Computed maximum gap near the Fermi level and maximum atomic spin moment of selected point defects in crystals that contain oxygen

The table below lists the maximum gap near the Fermi level and maximum atomic spin moment of 10 point defects in crystals that contain oxygen, calculated with r2SCAN+rVV10 in VASP 6.6.1.

```
crystal,crystal structure,defect,max. gap near the Fermi level (eV),max. spin moment of an atom (μB)
ZrO2,P4_2/nmc,"Sc-doped, cell of 24 atoms",4.38,0.1
CdH2O2,P-3m1,"H vacancy, cell of 29 atoms",1.87,0.6
CrO3,Ama2,"Cl-doped, cell of 32 atoms",1.64,0.5
MgO,rock salt,"Mg vacancy, cell of 31 atoms",5.77,0.2
MgH2O2,P-3m1,"H vacancy, cell of 44 atoms",3.81,0.7
MoO3,Pnma,25% Li,1.31,0.9
HgO,P3_221,"Ni-doped, cell of 24 atoms",0.73,1.6
NiH2O2,P-3m1,"H vacancy, cell of 44 atoms",2.13,1.7
CrClO,Pmmn,"O vacancy, cell of 23 atoms",0.92,3.0
LaLuO3,Pnma,8.33% Cl,3.92,0.2
```

The maximum gap near the Fermi level and the maximum atomic spin moment broadly move in opposite directions. A crystal with a larger maximum gap near the Fermi level will usually have a smaller maximum atomic spin moment, though not always. Compare the H vacancy in MgH2O2 with Cl-doped CrO3: the H vacancy in MgH2O2 has the larger maximum gap near the Fermi level (3.81 eV against 1.64 eV) but the larger maximum atomic spin moment (0.7 μB against 0.5 μB).